## Crystals that contain cadmium compared by mean nearest-neighbour distance, band gap and density

The table lists mean nearest-neighbour distance, band gap and density for 10 crystals that contain cadmium, calculated at the GFN1-xTB level with tblite. Unlike the other columns, the mean atomic mass is fixed by the formula alone.

| crystal | structure | mean atomic mass (u) | mean nearest-neighbour distance (Å) | band gap (eV) | density (g/cm³) |
|---|---|---|---|---|---|
| NaCdC12 | P6/mmm | 20.0 | 1.6676 | 0.000 | 2.652 |
| CdCuAgI4 | I-4 | 113.1 | 2.7235 | 2.691 | 5.309 |
| CdW6SiSe6 | P-6 | 122.7 | 2.6411 | 0.000 | 10.050 |
| CdAgC12 | P6/mmm | 26.0 | 1.7254 | 0.000 | 2.943 |
| CdAg2I4 | I-42m | 119.4 | 2.8329 | 2.747 | 5.232 |
| Cd2CuAg3I8 | C2 | 116.2 | 2.7742 | 2.674 | 5.276 |
| CdCu2I4 | I-42m | 106.7 | 2.6999 | 2.568 | 5.309 |
| LiCdC12 | P6/mmm | 18.8 | 1.6511 | 0.000 | 2.635 |
| Cd2Cu3AgI8 | C2 | 109.9 | 2.7092 | 2.576 | 5.319 |
| CdAg6Cl8 | Fm-3m | 69.5 | 2.6488 | 2.094 | 5.141 |

A mean band gap of 2.651 eV holds for the 5 crystals that contain iodine, compared with 0.419 eV for the others. A larger band gap tends to go with a larger mean nearest-neighbour distance. CdCuAgI4 and Cd2CuAg3I8 run against this trend. The band gap of CdCuAgI4 is larger (2.691 eV against 2.674 eV), but its mean nearest-neighbour distance is smaller (2.7235 Å against 2.7742 Å).